### Calculated minimum direct gap and formation energy of crystals of space group P2_1/c

Listed are 9 crystals of space group P2_1/c with their minimum direct gap and formation energy, all computed at the r2SCAN level in VASP 6.6.1.

| crystal | minimum direct gap (eV) | formation energy (eV/atom) |
|---|---|---|
| FeAsSe | 0.73 | -0.2179 |
| ZnP2 | 0.98 | -0.3274 |
| GeSe2O6 | 4.74 | -1.1614 |
| CaBiO3 | 1.55 | -2.0289 |
| SrBiO3 | 1.39 | -2.0314 |
| BaBiO3 | 1.25 | -2.0342 |
| TaNO | 2.55 | -2.2027 |
| LiBO2 | 6.35 | -2.5913 |
| ZrHfO4 | 4.23 | -3.8159 |

Where the minimum direct gap is larger, the formation energy is mostly lower. GeSe2O6 and BaBiO3 run against the tendency. GeSe2O6 has the larger minimum direct gap, 4.74 eV against 1.25 eV, yet the higher formation energy, -1.1614 eV/atom against -2.0342 eV/atom. The formation energy is highest for FeAsSe and lowest for ZrHfO4, at -0.2179 eV/atom and -3.8159 eV/atom. The formation energy falls at every step down the group: CaBiO3 -2.0289 eV/atom, SrBiO3 -2.0314 eV/atom, BaBiO3 -2.0342 eV/atom.